### Data for point defects in crystals that contain silicon: calculated maximum shift of a host atom and defect formation energy

This table collects calculated maximum shift of a host atom and defect formation energy for 10 point defects in crystals that contain silicon. The method throughout is MACE-MPA-0, and the program is MACE.

| crystal | crystal structure | defect | max. shift of a host atom (Å) | defect formation energy (eV) |
|---|---|---|---|---|
| CoSi2 | fluorite | Si interstitial, cell of 25 atoms | 2.0 | 3.6 |
| Zn4SiSnO8 | I-4 | O vacancy (next to 1 Si), cell of 27 atoms | 0.8 | 5.3 |
| SiGe | P6_3mc | Ge vacancy (site 2 of 2), cell of 31 atoms | 0.3 | 2.2 |
| SiSn3O8 | R-3 | Sn vacancy, cell of 23 atoms | 0.2 | 9.5 |
| ThIrSi3 | I4mm | Ar interstitial, −2% biaxial strain in the (001) plane, cell of 26 atoms | 0.1 | 1.4 |
| Si3GeSn2N8 | Pm | N vacancy (site 8 of 8), cell of 27 atoms | 0.1 | 4.2 |
| Sc2AlSi2 | P4/mbm | B interstitial, cell of 31 atoms | 0.1 | 0.5 |
| SiGeO4 | P-42_1m | Si-on-Ge antisite, cell of 24 atoms | 0.1 | -2.8 |
| Ni3Pd2PtSi3 | Amm2 | Ni vacancy (site 1 of 2), cell of 35 atoms | 0.1 | 1.2 |
| Si | Ia-3 | H interstitial, cell of 33 atoms | 0.0 | 0.3 |

The highest defect formation energy in the table belongs to the Sn vacancy in SiSn3O8 (9.5 eV). The lowest defect formation energy belongs to the Si-on-Ge antisite in SiGeO4 (-2.8 eV). The defect formation energy and the maximum shift of a host atom tend to go together here. Where the defect formation energy is higher, the maximum shift of a host atom is mostly larger as well. The Sn vacancy in SiSn3O8 and the Si interstitial in CoSi2 show an exception. The defect formation energy is higher for the Sn vacancy in SiSn3O8 (9.5 eV, against 3.6 eV for the Si interstitial in CoSi2), yet the maximum shift of a host atom of the Sn vacancy in SiSn3O8 is smaller: 0.2 Å against 2.0 Å. The defects are treated as neutral, and the pure elements serve as the source and sink of the exchanged atoms.